## Crystals that contain zinc and their Fermi velocities

The Fermi velocities shown here for 9 crystals that contain zinc were not measured but calculated, with PBEsol as implemented in CP2K 2026.2. Structural relaxation had been carried out separately, with PBE, prior to these calculations. Values of the mean atomic mass were taken from the chemical formula and did not come from the calculations.

| crystal | structure | mean Fermi velocity (×10⁵ m/s) | mean atomic mass (u) |
|---|---|---|---|
| ZnAgPt2 | P4/mmm | 8.9 | 140.9 |
| ZnPtSn2 | P-3m1 | 8.7 | 124.5 |
| Zn2NiPd | P4/mmm | 5.7 | 74.0 |
| ZnNi2Cu | Heusler | 5.4 | 61.6 |
| Ca2ZnPt | Amm2 | 5.0 | 85.2 |
| ZnCuSeS | P3m1 | 4.0 | 60.0 |
| Mn2ZnNi | P4/mmm | 3.7 | 58.5 |
| MgZnSe2 | P4/mmm | 3.6 | 61.9 |
| TiZnNiCu | P4mm | 3.1 | 58.9 |

The Fermi velocity was highest for ZnAgPt2, at 8.9 ×10⁵ m/s, and lowest for TiZnNiCu, at 3.1 ×10⁵ m/s. A tendency was apparent for the Fermi velocity to be higher in crystals whose mean atomic mass was higher.

A comparison of MgZnSe2 and ZnCuSeS gave a contrary result: MgZnSe2 had a higher mean atomic mass (61.9 u, against 60.0 u for ZnCuSeS), but its Fermi velocity was lower (3.6 ×10⁵ m/s, against 4.0 ×10⁵ m/s). Among the crystals in the table, 3 contain platinum. Their mean Fermi velocity was 7.5 ×10⁵ m/s, while that of the others was 4.2 ×10⁵ m/s.